### Table of minimum direct gap and lattice parameter c: crystals of space group R-3c

For 7 crystals of space group R-3c, the minimum direct gap and lattice parameter c given here were computed at the rev-vdW-DF2 level using CP2K.

```
crystal  minimum direct gap (eV)  c (Å)
Al2O3                       5.91  13.06
MgCO3                       5.51  15.12
Sc2O3                       4.26  14.22
Lu2O3                       3.85  14.66
LiNbO3                      2.57  13.73
Ga2O3                       2.49  13.54
In2O3                       0.92  14.66
```

The minimum direct gaps range from 0.92 eV for In2O3 to 5.91 eV for Al2O3. The minimum direct gaps and lattice parameters c listed here do not follow each other in any evident way. Replacing one element by the next one down its group lowers the minimum direct gap at each step: Al2O3 5.91 eV, Ga2O3 2.49 eV, In2O3 0.92 eV.